For 6 crystals that contain tellurium, minimum direct gaps were calculated with LDA in CP2K. The table sums up what came out. All structures used here come from an earlier relaxation with r2SCAN. Keep in mind that the mean atomic mass is taken from the formula rather than calculated.

\begin{tabular}{lrrr}
\hline
crystal & structure & mean atomic mass (u) & minimum direct gap (eV) \\
\hline
InTlTeSe & Ima2 & 131 & 0.448 \\
Cd3Te2Se & Imm2 & 112 & 0.310 \\
YInTeSe & Ima2 & 103 & 0.641 \\
Ge3Sb2Te3S3 & Cm & 85 & 0.557 \\
KNaTe & Pnma & 63 & 1.780 \\
Mg6TeS5 & C2 & 36 & 2.325 \\
\hline
\end{tabular}

Mg6TeS5 comes out on top for minimum direct gap with 2.325 eV, while Cd3Te2Se sits at the bottom with 0.310 eV. In most cases a higher mean atomic mass goes along with a smaller minimum direct gap. Compare InTlTeSe with Cd3Te2Se: InTlTeSe has the higher mean atomic mass, 131 u against 112 u, and still its minimum direct gap is larger, 0.448 eV against 0.310 eV. The 3 crystals that contain selenium have a mean minimum direct gap of 0.466 eV, against 1.554 eV for the rest. Calculations like these do not tell us whether every one of these crystals can actually be made, and some exist only on paper.